# Calculated bulk modulus and Poisson's ratio of crystals that contain selenium

The table below lists the bulk modulus and Poisson's ratio of 10 crystals that contain selenium, all calculated with SevenNet-0+D3(BJ) in SevenNet.

```
crystal,bulk modulus (GPa),Poisson's ratio
Sb2SeSI2 (Pmc2_1),20,0.3261
Sb4SeS3I4 (Pm),21,0.3198
GaInTeSe (P3m1),25,0.3531
In6Se5S (Cm),29,0.3402
GaIn3Se4 (Pm),32,0.3209
HfSn3SeS7 (Pm),32,0.2730
BiSbTeSe2 (P2/m),44,0.3547
HgSe (zinc blende),48,0.4245
Mo2TeSeS2 (Pm),56,0.3679
ZrPtSe4 (P2/m),61,0.3895
```

At 0.4245, the Poisson's ratio of HgSe is highest among these crystals, and at 0.2730, that of HfSn3SeS7 is lowest. The bulk modulus and the Poisson's ratio broadly rise together. Where the bulk modulus is higher, the Poisson's ratio is usually higher too. Comparing HfSn3SeS7 with Sb2SeSI2 shows a departure from the tendency: HfSn3SeS7 has the higher bulk modulus (32 GPa versus 20 GPa) but the lower Poisson's ratio (0.2730 versus 0.3261). Taking the 5 crystals that contain sulfur as one group, their mean Poisson's ratio comes to 0.3254, against 0.3685 for all other crystals in the table.